## Crystals of space group P2_1/m: calculated density and mean nearest-neighbour distance

Below, 14 crystals of space group P2_1/m are listed together with their density and mean nearest-neighbour distance, which were obtained from PET-MAD-S 1.6 calculations in UPET. The mean atomic mass in the table is not a result of the calculations but follows from the formula.

| crystal | density (g/cm³) | mean nearest-neighbour distance (Å) | mean atomic mass (u) |
|---|---|---|---|
| Na5InS4 | 2.57 | 2.63 | 35.8 |
| SiGe2P4 | 3.07 | 2.28 | 42.5 |
| K2BiPCO7 | 3.57 | 1.70 | 36.8 |
| In2AsP | 5.11 | 2.46 | 83.9 |
| Ba2IBrF2 | 5.25 | 2.92 | 86.6 |
| SiSn2N4 | 5.28 | 1.86 | 45.9 |
| NbMoS3 | 5.43 | 2.43 | 57.0 |
| TaVO5 | 5.74 | 1.79 | 44.6 |
| Sb2Te2Se | 5.91 | 2.89 | 115.5 |
| CdSb2 | 6.94 | 2.97 | 118.6 |
| ZrHfTiN3 | 8.94 | 2.21 | 59.9 |
| TaMoAs2 | 10.37 | 2.55 | 106.7 |
| PdPtSiGe | 10.65 | 2.46 | 100.6 |
| InAu2Sb | 11.76 | 2.82 | 157.6 |

The largest mean nearest-neighbour distance in the table is found for CdSb2 (2.97 Å), the smallest for K2BiPCO7 (1.70 Å). Crystals with a larger mean nearest-neighbour distance tend to have a higher mean atomic mass as well. An exception is found in Na5InS4 and ZrHfTiN3: the mean nearest-neighbour distance of Na5InS4 is larger (2.63 Å against 2.21 Å), yet its mean atomic mass is lower (35.8 u against 59.9 u).

Whether every one of these crystals can be made cannot be determined from such calculations. Some are known only on paper.